Poisson's ratio and maximum zone-centre phonon frequency without LO shift in a set of crystals that contain molybdenum

We consider 10 crystals that contain molybdenum. Their Poisson's ratio and maximum zone-centre phonon frequency without LO shift were calculated with SevenNet 0.13.0 at the SevenNet-0 level and are listed below.

| crystal | structure | Poisson's ratio | max. phonon at Γ, no LO shift (cm⁻¹) |
|---|---|---|---|
| PtIrWMo | Pmm2 | 0.3929 | 158 |
| Ta2WMo | Immm | 0.4164 | 163 |
| Ta2Mo3 | I4/mmm | 0.4156 | 173 |
| VMoSi4 | C2/m | 0.3402 | 353 |
| ZrMoCN | R3m | 0.3959 | 536 |
| Ti2Mo2SiC3 | P6_3/mmc | 0.3871 | 583 |
| HfMoCN | I-4m2 | 0.3447 | 645 |
| SrMoSnO6 | P312 | 0.3350 | 706 |
| WMo3N4 | C2/m | 0.3281 | 713 |
| WMoO6 | P2_1 | 0.1565 | 963 |

In general, a higher Poisson's ratio goes together with a lower maximum zone-centre phonon frequency without LO shift. Compare Ta2Mo3 with PtIrWMo. The Poisson's ratio is higher for Ta2Mo3 (0.4156, against 0.3929), while the maximum zone-centre phonon frequency without LO shift of Ta2Mo3 is higher (173 cm⁻¹, against 158 cm⁻¹).

The Poisson's ratio of PtIrWMo, 0.3929, lies close to that of Ti2Mo2SiC3, 0.3871. The maximum zone-centre phonon frequency without LO shift, however, is 158 cm⁻¹ for PtIrWMo and 583 cm⁻¹ for Ti2Mo2SiC3. The maximum zone-centre phonon frequency without LO shift ranges from 158 cm⁻¹ for PtIrWMo to 963 cm⁻¹ for WMoO6.